## Maximum atomic spin moment, change in volume per atom and distance to the site's neighbours of point defects in crystals that contain hafnium

Each row is one of 6 point defects in crystals that contain hafnium. The maximum atomic spin moment, change in volume per atom and distance to the site's neighbours come from calculations with PBEsol. The program was VASP.

```
crystal,crystal structure,defect,max. spin moment of an atom (μB),change in volume (%),mean distance to neighbours (Å)
Sr2HfRuO6,I4/m,16.7% Cl,0.61,17.163,2.63
HfN,rock salt,"Gd-doped, cell of 32 atoms",6.67,1.528,2.33
HfTiNi2O6,R3,"Au-doped, cell of 40 atoms",1.52,2.246,2.25
Hf2SiGeO8,I-4,"Nb-doped, cell of 24 atoms",0.75,-0.614,2.17
HfSnO4,Pmn2_1,12.5% N,0.54,1.433,2.14
SrHfO3,Cmcm,4.17% N,0.47,0.485,2.12
```

The maximum atomic spin moment ranges from 0.47 μB for SrHfO3 with 4.17% N to 6.67 μB for Gd-doped HfN. Compare the maximum atomic spin moment with the distance to the site's neighbours. In most cases the crystal whose maximum atomic spin moment is larger also has the larger distance to the site's neighbours. Au-doped HfTiNi2O6 and Sr2HfRuO6 with 16.7% Cl break the pattern. With 1.52 μB against 0.61 μB, Au-doped HfTiNi2O6 has the larger maximum atomic spin moment. Its distance to the site's neighbours of 2.25 Å is smaller than the 2.63 Å of Sr2HfRuO6 with 16.7% Cl.